Crystals that contain bismuth with their calculated volume per atom and formation energy

Listed are 12 crystals that contain bismuth and their volume per atom and formation energy. The calculations used PET-OMAD-S and were carried out in UPET. Unlike the other columns, the mean atomic mass needs no calculation. The formula fixes it.

| crystal | volume per atom (Å³) | formation energy (eV/atom) | mean atomic mass (u) |
|---|---|---|---|
| InBiS (P3m1) | 25.0 | -0.20 | 118.6 |
| AlBiS3 (R3c) | 21.0 | -0.69 | 66.4 |
| Ga2InBi2As (Cm) | 30.2 | -0.02 | 124.5 |
| BiTeS (C2/m) | 29.7 | -0.24 | 122.9 |
| Ba6BiSbN2 (P-6m2) | 32.7 | -0.86 | 118.3 |
| GaIn5Bi6 (P-4m2) | 28.4 | 0.00 | 158.1 |
| InBi2N3 (I4/mmm) | 15.6 | 0.50 | 95.8 |
| CaPb2Bi2 (P-3m1) | 34.6 | -0.24 | 174.5 |
| Pt2Bi3P (P2_1) | 22.7 | -0.26 | 174.7 |
| NaBiTe2 (R3m) | 39.3 | -0.31 | 121.8 |
| ZrPbBiN (P3m1) | 24.1 | -0.57 | 130.4 |
| AlGa3Bi4 (P-43m) | 31.8 | 0.07 | 134.0 |

NaBiTe2 has the largest volume per atom in the table, 39.3 Å³. The smallest volume per atom belongs to InBi2N3, at 15.6 Å³. Between the volume per atom and the mean atomic mass, this table shows no clear connection.